Listed below are the formation energy, density and mean nearest-neighbour distance of 12 crystals of two elements, each computed at the PET-OMat-S level with UPET.

\begin{tabular}{lrrr}
\hline
crystal & formation energy (eV/atom) & density (g/cm³) & mean nearest-neighbour distance (Å) \\
\hline
Sc5Ru3 (P6\_3/mcm) & -0.43 & 5.8 & 2.7101 \\
Ag3Mo5 (C2/m) & 0.51 & 10.2 & 2.5997 \\
AgW (R-3m) & 0.61 & 14.5 & 2.7964 \\
Al4Co (I4/m) & -0.17 & 3.9 & 2.6597 \\
LiSc (P4mm) & 0.11 & 2.0 & 3.0017 \\
HfFe3 (R-3m) & -0.02 & 10.5 & 2.5257 \\
YAl3 (Cu3Au type) & -0.41 & 3.6 & 3.0153 \\
NiCu3 (P6\_3/mmc) & 0.02 & 9.0 & 2.5206 \\
PbBi (P4/mmm) & 0.05 & 10.8 & 3.5683 \\
V2Ga5 (P4/mbm) & -0.23 & 6.9 & 2.6701 \\
CrSi2 (I4/mmm) & -0.37 & 5.0 & 2.4681 \\
Pd3Pt5 (I4/mmm) & -0.04 & 17.4 & 2.7936 \\
\hline
\end{tabular}

A comparison of the formation energy with the mean nearest-neighbour distance revealed no systematic connection for these crystals. The mean nearest-neighbour distance was largest for PbBi (3.5683 Å) and smallest for CrSi2 (2.4681 Å).